# Calculated transverse speed of sound and density of states near the Fermi level of crystals of space group I4_1/amd

This table collects transverse speed of sound and density of states near the Fermi level for 13 crystals of space group I4_1/amd, each calculated with PBEsol in the unnamed code.

```
crystal,transverse speed of sound (km/s),DOS within 0.2 eV of the Fermi level (states/eV per atom)
MnB,5.2,0.7
IrO2,2.8,0.6
TiB,6.5,0.6
HfCuN2,2.9,0.4
MoB2,4.8,0.4
Ge,2.5,0.4
Si,4.1,0.4
MoB,5.0,0.3
TaB2,4.2,0.3
WB,3.7,0.3
HfNbC2,4.5,0.3
NbO2,4.2,0.2
ZrTiC2,5.3,0.2
```

In this table, transverse speed of sound and density of states near the Fermi level show no clear relation. Averaged over the 6 crystals that contain boron, the transverse speed of sound is 4.9 km/s. The remaining crystals average 3.8 km/s. The highest transverse speed of sound in the table belongs to TiB, at 6.5 km/s, and the lowest to Ge, at 2.5 km/s.